Table of change in volume per atom and substitution energy for point defects in crystals that contain gallium

The table lists 19 point defects in crystals that contain gallium. For each, it gives the change in volume per atom and substitution energy. The values were calculated with PET-OMat-S in UPET 0.3.1.

| crystal | crystal structure | defect | change in volume (%) | substitution energy (eV) |
|---|---|---|---|---|
| GaInO3 | R3c | Si-doped, cell of 40 atoms | -0.5 | -1.2 |
| Al7GaN8 | Cmmm | Pb-doped, cell of 32 atoms | 5.4 | 8.3 |
| Al6Ga | R-3m | Ge-doped, cell of 28 atoms | 0.6 | 0.3 |
| AlGaInN3 | Cm | Si-doped, cell of 36 atoms | -3.0 | -2.4 |
| Al3Ga | C2/m | Zn-doped, cell of 36 atoms | -0.4 | 0.0 |
| Zn2GaAgSe4 | I-42m | Cl-doped, cell of 32 atoms | 1.0 | 0.1 |
| Zn3GaInO6 | R3m | Mg-doped, cell of 44 atoms | -1.0 | -1.0 |
| Ga3AlAs4 | P-4m2 | Ge-doped, +1% biaxial strain in the (001) plane, cell of 32 atoms | 0.2 | 1.0 |
| AlGa3As3P | Cm | Si-doped, cell of 32 atoms | -0.3 | 1.1 |
| AlGa3In2N6 | P3m1 | Cd-doped, cell of 48 atoms | 2.0 | 4.4 |
| Ga5As3P2 | R3m | Cd-doped, cell of 30 atoms | 1.3 | 0.8 |
| GaInSbAs | P3m1 | Pb-doped, cell of 36 atoms | 2.1 | 0.5 |
| GaBP2 | P3m1 | Ge-doped, cell of 36 atoms | -0.1 | 0.6 |
| ScAlGa2N4 | P-42m | Cd-doped, cell of 32 atoms | 3.0 | 4.5 |
| Ti2GaC | P6_3/mmc | B-doped, cell of 32 atoms | 1.0 | 1.3 |
| ZrGaCo2 | Heusler | Al-doped, cell of 32 atoms | 0.0 | -0.3 |
| GaBO3 | R-3c | Sn-doped, cell of 40 atoms | 4.7 | 5.5 |
| GaFe3 | Fm-3m | Ge-doped, cell of 32 atoms | -0.4 | 0.0 |
| AlGa3O6 | Cm | Sn-doped, cell of 30 atoms | 2.9 | 2.6 |

We saw a tendency in the table. Where the substitution energy was higher, the change in volume per atom was mostly larger too. Si-doped AlGa3As3P went against this. Its substitution energy was higher than that of Cl-doped Zn2GaAgSe4 (1.1 eV against 0.1 eV). Yet its change in volume per atom was smaller: -0.3 % against 1.0 %.

B-doped Ti2GaC was another exception. Its substitution energy was higher than that of Pb-doped GaInSbAs (1.3 eV against 0.5 eV). Yet its change in volume per atom was smaller than that of Pb-doped GaInSbAs (1.0 % against 2.1 %). Of all the crystals, Pb-doped Al7GaN8 reached the largest change in volume per atom: 5.4 %. Si-doped AlGaInN3 had the smallest change in volume per atom: -3.0 %. The defects were neutral. Their energies were taken for atoms exchanged with the pure elements.